The values in this table come from PBEsol calculations in Quantum ESPRESSO and cover the elastic constant C33, density and Young's modulus of 15 crystals that contain scandium. We take the mean atomic mass from the formula, not from the calculations.

| crystal | structure | C33 (GPa) | density (g/cm³) | Young's modulus (GPa) | mean atomic mass (u) |
|---|---|---|---|---|---|
| ScAl3O6 | R3 | 357 | 4.0 | 304.0 | 22.2 |
| MgScGaO4 | R3m | 237 | 4.3 | 179.1 | 29.0 |
| YSc2N3 | P-3m1 | 402 | 5.0 | 352.2 | 36.8 |
| ScSbO4 | I4_1/amd | 300 | 4.9 | 105.9 | 38.5 |
| ScInO3 | R-3 | 235 | 5.7 | 191.3 | 41.6 |
| YSc2InN4 | R-3m | 370 | 5.9 | 297.6 | 43.7 |
| ScInN2 | P4/mmm | 309 | 6.6 | 300.9 | 46.9 |
| Y2ScInN4 | R3m | 341 | 6.3 | 269.1 | 49.2 |
| ScGaIn2N4 | R-3m | 385 | 7.3 | 272.2 | 50.0 |
| ScAgS2 | R-3m | 101 | 4.9 | 37.6 | 54.2 |
| ScInS2 | R-3m | 112 | 4.3 | 79.7 | 56.0 |
| Ba2ScTaO6 | P4/mmm | 270 | 7.2 | 250.7 | 59.7 |
| ScAuO2 | R-3m | 387 | 8.4 | 121.0 | 68.5 |
| YScAs2 | P4/mmm | 206 | 5.4 | 135.7 | 70.9 |
| ScAu2 | I4/mmm | 258 | 13.7 | 144.0 | 146.3 |

Where the elastic constant C33 is higher, the Young's modulus is mostly higher too. Counter to this tendency, the Young's modulus of ScAuO2 (121.0 GPa) is lower than that of ScInN2 (300.9 GPa), even though the elastic constant C33 of ScAuO2 is higher (387 GPa vs 309 GPa). Likewise, ScSbO4 reaches a higher elastic constant C33 than ScInO3, 300 GPa compared with 235 GPa, while its Young's modulus is lower, with 105.9 GPa for ScSbO4 and 191.3 GPa for ScInO3. For the 5 crystals that contain nitrogen, the mean elastic constant C33 comes to 361 GPa. The remaining crystals average 246 GPa. ScAgS2 marks the lower end of the elastic constant C33 values with 101 GPa, and YSc2N3 the upper end with 402 GPa. For ScGaIn2N4 and ScAuO2, the Young's modulus differs clearly (272.2 GPa and 121.0 GPa), although the elastic constant C33 is nearly the same (385 GPa and 387 GPa).